## Crystals that contain tellurium: band gap and minimum optical phonon frequency

Here we look at 6 crystals that contain tellurium. Their band gap and minimum optical phonon frequency were calculated with r2SCAN, using VASP, and are collected in the table. No calculation is needed for the mean atomic mass, which is determined by the formula alone.

```
crystal           band gap (eV)  min. optical phonon at Γ (cm⁻¹)  mean atomic mass (u)
Mg2TeSe (Pmn2_1)            2.6                               45                    64
MgTe (R3m)                  3.1                               38                    76
La2TeO2 (I4/mmm)            2.5                               73                    87
La2TeS2 (P-3m1)             2.2                               77                    94
Cd3HgTe4 (P3m1)             0.6                               20                   131
CdPbTeSe (Pmm2)             0.7                               25                   132
```

The band gap ranges from 0.6 eV for Cd3HgTe4 up to 3.1 eV for MgTe. On the whole, the band gap decreases as the mean atomic mass increases. A case that runs against it is MgTe, whose mean atomic mass of 76 u exceeds the 64 u of Mg2TeSe, while its band gap of 3.1 eV is larger than the value for Mg2TeSe, 2.6 eV.